# Crystals that contain sulfur: band gaps

We calculated the band gaps for 13 crystals that contain sulfur with HSE06@PBE in GPAW, and the results are listed below. The crystal structures themselves come from an earlier relaxation with r2SCAN, a separate method. The mean atomic mass is worked out from the formula, not from the calculations.

```
crystal            mean atomic mass (u)  band gap (eV)
MgZn2CdS4 (Amm2)                   49.5          2.922
SrAgSCl (P4/nmm)                   65.8          2.189
BePbS2 (P3m1)                      70.1          1.392
Zr3HfS8 (P1)                       59.1          1.738
Cs4Au6S5 (P31m)                   124.9          3.143
NbTlS3 (Pnma)                      78.7          1.254
BaTeS2 (P-42_1m)                   82.3          2.001
AgBiS2 (R-3m)                      95.2          1.175
Cs6S2ICl (P-6m2)                  102.4          2.724
CsLaS2 (R-3m)                      84.0          3.358
Mg3Zn3TeS5 (P3m1)                  46.4          1.320
BiSI (Pnma)                       122.6          2.623
KInS2 (R-3m)                       54.5          2.825
```

Knowing the band gap of a crystal here does not tell you much about its mean atomic mass. If you take only the 3 crystals that contain caesium, their band gap averages 3.075 eV, compared with 1.944 eV for the rest. The band gap runs from 1.175 eV for AgBiS2 up to 3.358 eV for CsLaS2.